All the values in the table below come from calculations, not measurements: PBEsol in VASP was used to work out the net spin moment per atom and mean nearest-neighbour distance of 11 crystals of space group P-6m2.

| crystal | net moment per atom (μB) | mean nearest-neighbour distance (Å) |
|---|---|---|
| Zr7V | 0.173 | 3.01 |
| TbSnAs | 1.914 | 2.93 |
| Al7Co | 0.044 | 2.67 |
| VPd4Ge | 0.287 | 2.54 |
| Co2CuAg | 0.810 | 2.52 |
| LaZnCo4 | 0.743 | 2.50 |
| Mn3Fe3Pb2 | 1.422 | 2.49 |
| HfVNi6 | 0.065 | 2.48 |
| Ti2VCo2Ge | 0.221 | 2.46 |
| MnZnS2 | 1.233 | 2.36 |
| BaSrV2O6 | 0.044 | 2.11 |

For these crystals, the mean nearest-neighbour distance and the net spin moment per atom do not appear to be related in any clear way. The 5 crystals that contain vanadium have a mean net spin moment per atom of 0.158 μB, while the rest have a mean of 1.028 μB. Two crystals can share nearly the same mean nearest-neighbour distance and still differ in net spin moment per atom: Mn3Fe3Pb2 has 2.49 Å and 1.422 μB, while HfVNi6 has 2.48 Å and 0.065 μB.